This table gives calculated minimum direct gaps of 9 crystals of three elements. The calculations were done with HSE12s in VASP 6.6.1. Structure relaxation had been done beforehand with HSE06+D3. The mean atomic masses were not computed but derived from the formulas.

| crystal | structure | mean atomic mass (u) | minimum direct gap (eV) |
|---|---|---|---|
| As2Te2S | R-3m | 87.42 | 1.03 |
| Mg2Al2Se5 | P-3m1 | 55.27 | 2.26 |
| Al2Cd2Se5 | P-3m1 | 74.85 | 1.43 |
| Ca2Al2Se5 | P-3m1 | 58.78 | 1.76 |
| SiH3F | P2_1/c | 10.02 | 7.79 |
| H3CF | P2_1/c | 6.81 | 9.42 |
| PbH3F | Pnma | 45.84 | 5.81 |
| Zn2Al2Se5 | P-3m1 | 64.40 | 1.57 |
| GeH3F | P2_1/c | 18.93 | 7.29 |

No crystal in the table exceeds the minimum direct gap of H3CF, 9.42 eV, and none falls below that of As2Te2S, 1.03 eV. The crystal ranked first in minimum direct gap is last in mean atomic mass, and this reversal holds for every crystal.